## Calculated change in volume per atom and distance to the site's neighbours of iodine-doped crystals

This table gathers calculated values of the change in volume per atom and distance to the site's neighbours for 12 iodine-doped crystals. All of them come from r2SCAN+rVV10 calculations run in VASP.

```
crystal,crystal structure,defect,change in volume (%),mean distance to neighbours (Å)
RuBr3,P6_3/mcm,"I-doped, cell of 24 atoms",1.601,2.6328
IrRuBr6,P-31m,"I-doped, cell of 24 atoms",1.721,2.6448
Pd2Te2SeS,Pm,"I-doped, cell of 24 atoms",3.187,2.7598
Mo2TeSe2S,P3m1,"I-doped, cell of 24 atoms",-0.502,2.7621
TaWSe2S2,P3m1,"I-doped, cell of 24 atoms",0.059,2.7625
Mo4Te5Se3,Pm,"I-doped, cell of 24 atoms",1.112,2.7670
WTe2,P6_3/mmc,"I-doped, cell of 24 atoms",0.098,2.7856
W4TeSe7,P3m1,"I-doped, cell of 36 atoms",1.004,2.8154
TaS2,R-3m,"I-doped, cell of 24 atoms",4.582,2.8960
ZrHfS4,P-3m1,"I-doped, cell of 24 atoms",3.421,2.9613
Ge2Sb4Te7Se,Pm,"I-doped, cell of 28 atoms",1.226,3.1788
PbSe,rock salt,"I-doped, cell of 32 atoms",1.735,3.2623
```

The largest distance to the site's neighbours in this set belongs to I-doped PbSe (3.2623 Å), and the smallest distance to the site's neighbours belongs to I-doped RuBr3 (2.6328 Å). No clear connection between the distance to the site's neighbours and the change in volume per atom can be seen in these results. Although the distance to the site's neighbours of I-doped Pd2Te2SeS (2.7598 Å) is close to that of I-doped Mo4Te5Se3 (2.7670 Å), their change in volume per atom differs clearly, at 3.187 % against 1.112 %.